For each of 12 crystals that contain cobalt the table gives Young's modulus, mean nearest-neighbour distance and elastic constant C13 from EAM calculations run in LAMMPS 22 Jul 2025.

```
crystal            Young's modulus (GPa)  mean nearest-neighbour distance (Å)  C13 (GPa)
Al3Co (R-3m)                       90.30                                2.537      43.38
Fe2Co3Ni (P3m1)                   132.30                                2.510      81.44
Co3Ni2Ag (P-3m1)                  126.73                                2.512      88.50
CoCu5Ag2 (P3m1)                    79.12                                2.581      89.77
CoNi2Pd (P3m1)                    148.53                                2.516      91.99
CoCu2Ag (P3m1)                     92.47                                2.571      92.26
CoNi2Cu2Pt (P3m1)                 153.39                                2.513      95.17
Ti2Co3Ag (R-3m)                   136.89                                2.600     102.54
Co2AgPd (P-6m2)                   137.33                                2.643     108.93
Co3Pd2 (R-3m)                     166.30                                2.583     123.71
CoNiCu (I4mm)                     184.61                                2.493     129.77
Fe2CoNi2 (I4/mmm)                 149.19                                2.505     136.76
```

Sorting by Young's modulus roughly sorts by elastic constant C13 as well, with higher elastic constants C13 mostly among crystals of higher Young's modulus. An exception: Fe2Co3Ni has a higher Young's modulus than CoCu5Ag2 (132.30 GPa against 79.12 GPa), yet its elastic constant C13 is lower (81.44 GPa against 89.77 GPa). The elastic constant C13 is highest for Fe2CoNi2 (136.76 GPa) and lowest for Al3Co (43.38 GPa). For CoNi2Pd, the Young's modulus is 148.53 GPa and the elastic constant C13 is 91.99 GPa. For Fe2CoNi2, they are 149.19 GPa and 136.76 GPa. The Young's moduli nearly agree, while the elastic constants C13 do not.